**Table of computed change in volume per atom and distance to the site's neighbours for point defects in crystals that contain cobalt**

For 10 point defects in crystals that contain cobalt, the table reports the change in volume per atom and distance to the site's neighbours. All entries come from MACE-MPA-0 calculations that we run in MACE 0.3.16.

| crystal | crystal structure | defect | change in volume (%) | mean distance to neighbours (Å) |
|---|---|---|---|---|
| La3Co4Sn13 | Pm-3n | Zn-doped, cell of 40 atoms | -0.6 | 3.2538 |
| Fe3CoNiPd | Amm2 | 25% Pt | 0.2 | 2.6174 |
| TiCo2Sn | Heusler | 25% Ni | 0.9 | 2.6339 |
| Co2NiMo2 | I4/mmm | Zn-doped, cell of 25 atoms | 1.0 | 2.6116 |
| FeCoNi2B4 | Pm | Al-doped, cell of 32 atoms | 1.2 | 2.2409 |
| MgCo2 | P6_3/mmc | Pt-doped, cell of 36 atoms | 1.4 | 2.5571 |
| MnAlCo2 | Heusler | Ir-doped, cell of 32 atoms | 1.5 | 2.5449 |
| Co3Ni2Si10 | C2/m | Au-doped, cell of 30 atoms | 3.1 | 2.5464 |
| Al6CoCu2Ag | P3m1 | Mg-doped, cell of 30 atoms | 3.3 | 2.7621 |
| CoSi | P2_13 | 12.5% Sb | 10.1 | 2.6993 |

Across the table, the distance to the site's neighbours gives no clear indication of the change in volume per atom. Zn-doped La3Co4Sn13 has the largest distance to the site's neighbours in the table (3.2538 Å), and Al-doped FeCoNi2B4 has the smallest distance to the site's neighbours (2.2409 Å). Averaged over the 4 crystals that contain nickel, the distance to the site's neighbours is 2.5041 Å. The other crystals give a mean of 2.7419 Å.